**Computed band gaps of crystals that contain silicon**

The band gaps given here for 14 crystals that contain silicon came from HSE06 calculations run in the unnamed plane-wave code. The structures used here had first been relaxed with r2SCAN. Unlike the other columns, the mean atomic mass came directly from the formula of each crystal.

| crystal | band gap (eV) | mean atomic mass (u) |
|---|---|---|
| WMoSi2Ge2 (Amm2) | 0.00 | 80.2 |
| ZrNi2Si2 (I4/mmm) | 0.00 | 53.0 |
| TiVWSi6 (P2) | 0.00 | 50.1 |
| TiV2Si6 (C222) | 0.00 | 35.4 |
| LaRhSi (P2_13) | 0.00 | 90.0 |
| NbWSiC (Pmm2) | 0.00 | 79.2 |
| Si3Sn (P3m1) | 0.46 | 50.7 |
| Si3Ge2 (R-3m) | 0.96 | 45.9 |
| ZnCu2SiSe4 (I-4) | 1.93 | 67.1 |
| Ba2SiGeN4 (I-4) | 3.53 | 53.9 |
| BaNa2SiS4 (I-42m) | 3.97 | 42.5 |
| MgGa2SiN4 (I-42m) | 4.19 | 31.0 |
| Ga2SiGeO7 (Cm) | 4.75 | 32.0 |
| SiO2 (P4_12_12) | 7.51 | 20.0 |

Averaged over the 3 crystals that contain tungsten, the band gap was 0.00 eV. For the remaining crystals the mean was 2.48 eV. In most pairs of crystals, the one with the larger band gap had the lower mean atomic mass. An example that did not follow was Ba2SiGeN4 against TiV2Si6. The band gap was 3.53 eV for Ba2SiGeN4 and 0.00 eV for TiV2Si6, yet the mean atomic mass of Ba2SiGeN4 (53.9 u) was higher than that of TiV2Si6 (35.4 u). ZnCu2SiSe4 compared with TiVWSi6 is an exception too. Although the band gap of ZnCu2SiSe4 is larger (1.93 eV against 0.00 eV), its mean atomic mass is higher: 67.1 u against 50.1 u.